For each of 13 crystals of space group P1 that contain nitrogen, the workflow calculated the lattice parameter b, shear modulus and lattice parameter a with MACE-MPA-0, using MACE. The results are collected in the following table.

```
crystal         b (Å)  shear modulus (GPa)  a (Å)
In6Sb2As2PN    7.4348                   22   7.42
Ga5SbAs2N2     6.4626                   29   5.35
ZrHf2Ge3N8     5.9211                   49   5.89
Sc2AlIn3N6     6.0264                   50   6.01
TiSi2GeN4O2    5.4593                   51   5.08
Mg4Si2GeSnN8   5.5883                   80   5.17
Zn4SiGe2SnN8   5.5748                   86   5.28
Zn4Si2GeSnN8   5.5128                   89   5.24
ScAl6Ga4InN12  6.1196                   93   6.12
Ta3NbV2N3      5.2128                   99   4.82
Ta5NbC2N       5.3986                  106   4.94
Ta4Nb2CN2      5.3767                  106   4.95
MgZn3Si4N8     5.2950                  109   5.07
```

Among all entries, MgZn3Si4N8 shows the highest shear modulus and In6Sb2As2PN the lowest shear modulus, with values of 109 GPa and 22 GPa respectively. As a broad tendency, the crystals with a higher shear modulus are the ones with a smaller lattice parameter b, though not in every case. One exception is ScAl6Ga4InN12 compared with TiSi2GeN4O2. Although the shear modulus of ScAl6Ga4InN12 is higher, at 93 GPa against 51 GPa, its lattice parameter b of 6.1196 Å is larger than the 5.4593 Å of TiSi2GeN4O2. For the 3 entries that contain niobium, the shear modulus averages 104 GPa, compared with 66 GPa for all other entries.